**Crystals that contain tellurium compared by formation energy, density and volume per atom**

Listed below are 7 crystals that contain tellurium with their formation energy, density and volume per atom, each worked out in MACE with MACE-MPA-0.

```
crystal             formation energy (eV/atom)  density (g/cm³)  volume per atom (Å³)
Mg6TeSe5 (P31m)                        -1.1996             3.28                 28.20
Zn3CdTe2SeS (Pmm2)                     -0.5719             5.12                 27.33
Sn4TeS7 (R3m)                          -0.3349             4.52                 25.29
GaInTe2 (I222)                         -0.2893             5.83                 31.29
Hg2PbTe2Se (Imm2)                      -0.2177             6.72                 38.79
MnPtTe2 (P-3m1)                        -0.1938             9.17                 22.88
GaTlTeSe (P4mm)                        -0.1017             7.46                 26.74
```

If you sort the crystals by formation energy, the density generally climbs along with it, if not at every single step. Not all crystals follow this pattern. The formation energy is higher for Sn4TeS7 (-0.3349 eV/atom) than for Zn3CdTe2SeS (-0.5719 eV/atom), whereas the density of Sn4TeS7 (4.52 g/cm³) is lower than that of Zn3CdTe2SeS (5.12 g/cm³). No crystal here goes above the formation energy of GaTlTeSe, which is -0.1017 eV/atom, or below that of Mg6TeSe5, which is -1.1996 eV/atom.

A calculation of this kind cannot tell us whether a crystal can be made, and some of the crystals listed here exist only on paper.